**Data brief on films that contain selenium: ionisation energy and minimum direct gap**

I ran HSE06 calculations in VASP on 16 films that contain selenium, and the table below collects their ionisation energy and minimum direct gap. The crystal structures were relaxed beforehand with PBEsol.

| crystal | crystal structure | film | ionisation energy (eV) | minimum direct gap (eV) |
|---|---|---|---|---|
| ZnBe3Se2S2(11-20) | R3m | 5.4 Å | 6.7 | 2.862 |
| MgZnSe2(11-20) | – | 8 Å, Se at the surface | 6.6 | 3.334 |
| GaAgSe2(110) | I-42d | 6.3 Å | 6.4 | 2.159 |
| SnSeS(110) | I4_1md | 5.3 Å | 6.1 | 1.960 |
| Mg3TeSeS(100) | Imm2 | 6.4 Å | 6.0 | 2.981 |
| ZnBe3Cd2Te3Se3(10-10) | P31m | 18.3 Å | 5.9 | 2.532 |
| InCuSe2(110) | I-42d | 10.2 Å | 5.6 | 1.471 |
| Hg5TeSe4(100) | I-4m2 | 8.8 Å | 5.6 | 1.160 |
| Hg3Te2Se(11-20) | P3m1 | 6.8 Å | 5.5 | 1.380 |
| PdSeS(010) | P2_1/c | 11.4 Å | 5.1 | 0.833 |
| SnPb2Se3(11-20) | P-3m1 | 4.3 Å | 5.0 | 1.952 |
| Ge5Te2Se2S(010) | Cm | 8.0 Å | 5.0 | 1.110 |
| Sn2TeSe(11-20) | R-3m | 8.6 Å | 4.7 | 1.009 |
| PbSe(001) | rock salt | 18.5 Å | 4.7 | 1.144 |
| Sn2Pb3Te3Se2(010) | Imm2 | 6.3 Å | 4.2 | 1.078 |
| Ca4Sb2Se(11-20) | P-6m2 | 5.0 Å | 3.4 | 1.251 |

I find the largest minimum direct gap for MgZnSe2(11-20) (3.334 eV) and the smallest for PdSeS(010) (0.833 eV). On the whole, the minimum direct gap follows the ionisation energy: a higher ionisation energy mostly comes with a larger minimum direct gap. I note an exception in PdSeS(010) and Ca4Sb2Se(11-20). The ionisation energy is 5.1 eV for PdSeS(010) and 3.4 eV for Ca4Sb2Se(11-20), and the minimum direct gap is 0.833 eV and 1.251 eV, so the minimum direct gap of PdSeS(010) is smaller. I find another exception in Hg5TeSe4(100) and SnPb2Se3(11-20): Hg5TeSe4(100) has the higher ionisation energy of the two (5.6 eV versus 5.0 eV) and still shows a smaller minimum direct gap (1.160 eV versus 1.952 eV). PdSeS(010) and SnPb2Se3(11-20) have nearly the same ionisation energy (5.1 eV and 5.0 eV), but clearly different minimum direct gaps: 0.833 eV and 1.952 eV.